### Band gap, mean nearest-neighbour distance and density in crystals of space group P3 that contain silicon

None of the numbers in this table were measured. They are the band gap, mean nearest-neighbour distance and density of 17 crystals of space group P3 that contain silicon, computed with PBEsol in GPAW 26.7.0.

| crystal | band gap (eV) | mean nearest-neighbour distance (Å) | density (g/cm³) |
|---|---|---|---|
| TiSi2SnO8 | 3.569 | 1.708 | 2.51 |
| Si3SnO8 | 3.421 | 1.651 | 2.61 |
| Ba3Si6N4O9 | 4.401 | 1.793 | 4.17 |
| Hf4TiTa5Si6 | 0.000 | 2.626 | 11.51 |
| SiGePb2O8 | 1.363 | 1.754 | 4.31 |
| ZrHf4Ta5Si6 | 0.000 | 2.644 | 11.49 |
| WSi2GeO8 | 0.000 | 1.667 | 3.38 |
| HfSi2GeO8 | 4.392 | 1.667 | 3.21 |
| TiSi3O8 | 4.339 | 1.643 | 2.05 |
| Hf4Ta5NbSi6 | 0.000 | 2.632 | 11.69 |
| SiGeSn2O8 | 2.666 | 1.732 | 3.25 |
| SiSn3O8 | 2.346 | 1.804 | 3.32 |
| Hf4Ta5VSi6 | 0.000 | 2.609 | 11.68 |
| HfSi2PbO8 | 1.878 | 1.692 | 3.75 |
| Si3Ge3N8 | 3.224 | 1.768 | 4.24 |
| Hf4Ta5MoSi6 | 0.000 | 2.623 | 11.87 |
| HfTiSi2O8 | 4.259 | 1.673 | 2.65 |

If we separate the 5 crystals that contain tantalum from the rest, the mean band gap comes to 0.000 eV for that group and 2.988 eV for the others. As a rule of thumb, the density runs against the band gap here. A crystal whose band gap is larger mostly has a density that is lower.

One exception is Ba3Si6N4O9. Its band gap of 4.401 eV is larger than the 3.421 eV of Si3SnO8, but its density, at 4.17 g/cm³, is higher than that of Si3SnO8, at 2.61 g/cm³. Likewise, when SiGePb2O8 is compared with WSi2GeO8, the band gap is larger for SiGePb2O8 (1.363 eV, against 0.000 eV for WSi2GeO8), but the density of SiGePb2O8 is higher than that of WSi2GeO8, with 4.31 g/cm³ against 3.38 g/cm³.